For this sheet I ran SevenNet-0+D3(BJ) calculations in SevenNet on 14 crystals of space group P3m1 that contain sulfur. The table gives the resulting density and lattice parameter a. The mean atomic mass is not a result of my calculations. It follows directly from the formula.

```
crystal,density (g/cm³),a (Å),mean atomic mass (u)
W2Te2SeS,9.447,3.36,122.3
CdHg2S3,6.543,4.18,101.6
WSeS,8.711,3.22,98.3
In4TeSe2S,5.371,4.04,97.1
Cd2HgSeS2,5.893,4.22,94.8
Hf5Se4S6,6.960,3.64,93.4
WMoSe2S2,7.405,3.22,83.6
Mo2Se3S,6.582,3.26,76.8
Ga4TeSe2S,4.946,3.79,74.6
Ga3InSe2S2,4.641,3.76,68.3
Al4TeSe2S,3.517,3.75,53.2
Mg4TeSeS2,2.985,4.15,46.0
LiScS2,2.357,3.92,29.0
KLiS2,1.945,4.45,27.5
```

I find a steady rise in the lattice parameter a as one element is replaced by the next heavier one in its group: Al4TeSe2S 3.75 Å, Ga4TeSe2S 3.79 Å, In4TeSe2S 4.04 Å. In most cases, the crystal with the higher density has the smaller lattice parameter a. I note an exception in CdHg2S3 and Al4TeSe2S: CdHg2S3 has the higher density (6.543 g/cm³, against 3.517 g/cm³ for Al4TeSe2S), while its lattice parameter a of 4.18 Å is larger than the 3.75 Å of Al4TeSe2S. Comparing Cd2HgSeS2 with LiScS2 gives another exception: although Cd2HgSeS2 has the higher density, 5.893 g/cm³ against 2.357 g/cm³, its lattice parameter a (4.22 Å) is larger than that of LiScS2 (3.92 Å). I average the lattice parameter a separately: 3.27 Å for the 3 crystals that contain tungsten, and 3.92 Å for the rest. Although CdHg2S3 and Mo2Se3S have nearly equal densities, 6.543 g/cm³ and 6.582 g/cm³, their lattice parameters a of 4.18 Å and 3.26 Å are clearly different.